# Films with (11-20) faces compared by surface energy and mean nearest-neighbour distance

The table lists the surface energy and mean nearest-neighbour distance of 8 films with (11-20) faces. All values were calculated with PET-OMAD-S in UPET.

\begin{tabular}{lrrrr}
\hline
crystal & crystal structure & film & surface energy (J/m²) & mean nearest-neighbour distance (Å) \\
\hline
TiSiC2(11-20) & P6\_3mc & 6.4 Å & 1.92 & 1.87 \\
ZnAlSbTe(11-20) & R3m & 8.7 Å & 0.46 & 2.62 \\
ZnCd2Hg2Te5(11-20) & R3m & 9.3 Å & 0.20 & 2.72 \\
AlGa2P3(11-20) & P3m1 & 3.9 Å & 0.77 & 2.29 \\
SiC7(11-20) & P3m1 & 4.0 Å & 2.45 & 1.48 \\
AlGa2In2As5(11-20) & R3m & 4.2 Å & 0.51 & 2.47 \\
CaSi2(11-20) & CdI2 type & 15.5 Å & 0.75 & 2.59 \\
CdS(11-20) & wurtzite & 10.3 Å & 0.39 & 2.48 \\
\hline
\end{tabular}

ZnCd2Hg2Te5(11-20) has the largest mean nearest-neighbour distance, 2.72 Å. SiC7(11-20) has the smallest mean nearest-neighbour distance, 1.48 Å. The mean nearest-neighbour distance largely runs against the surface energy. Crystals with a higher surface energy mostly show a smaller mean nearest-neighbour distance. Compare ZnAlSbTe(11-20) with CdS(11-20). The surface energy of ZnAlSbTe(11-20) is higher, at 0.46 J/m² against 0.39 J/m². But its mean nearest-neighbour distance is larger, at 2.62 Å against 2.48 Å.